## Computed maximum shift of a host atom, outward shift of the neighbours, gap between filled and empty levels and maximum atomic spin moment of point defects in crystals that contain oxygen

For 8 point defects in crystals that contain oxygen, the maximum shift of a host atom, outward shift of the neighbours, gap between filled and empty levels and maximum atomic spin moment listed in the table are results of calculations carried out with the unnamed plane-wave code at the r2SCAN level.

```
crystal     crystal structure                                             defect  max. shift of a host atom (Å)  mean outward shift of neighbours (Å)  gap between filled and empty levels (eV)  max. spin moment of an atom (μB)
Ga2O3                    C2/m         Ga vacancy (4-fold site), cell of 29 atoms                          0.147                                   0.1                                       0.6                             0.771
CrPb2O5                  C2/m  Cr-on-Pb antisite (5-fold site), cell of 32 atoms                          0.647                                  −0.1                                       0.4                             2.365
MgZnO2                     Cm         Zn vacancy (site 1 of 4), cell of 31 atoms                          0.244                                   0.2                                       0.2                             0.495
TaNbAl2O8                Pnc2                Al-on-Nb antisite, cell of 48 atoms                          0.081                                   0.0                                       0.2                             0.583
Al3GaO6                    R3         Al vacancy (site 3 of 3), cell of 69 atoms                          0.197                                   0.2                                       0.1                             0.504
NaLiTaNbO6                 R3                       Ta vacancy, cell of 39 atoms                          0.446                                   0.4                                       0.0                             1.005
LiRuBi2O6              P2_1/c                       Li vacancy, cell of 39 atoms                          0.254                                   0.1                                       0.0                             1.621
La2O3                   P-3m1                       La vacancy, cell of 29 atoms                          0.939                                   0.3                                       0.0                             0.411
```

At one end of the range of outward shifts of the neighbours stands the Ta vacancy in NaLiTaNbO6 with 0.4 Å, at the other the Cr-on-Pb antisite in CrPb2O5 with −0.1 Å. The data suggest that the outward shift of the neighbours is generally smaller in crystals whose gap between filled and empty levels is larger. One pair that goes against it is the Zn vacancy in MgZnO2 and the Li vacancy in LiRuBi2O6. Although the Zn vacancy in MgZnO2 has the larger gap between filled and empty levels, 0.2 eV compared with 0.0 eV, its outward shift of the neighbours of 0.2 Å is larger than the 0.1 Å of the Li vacancy in LiRuBi2O6.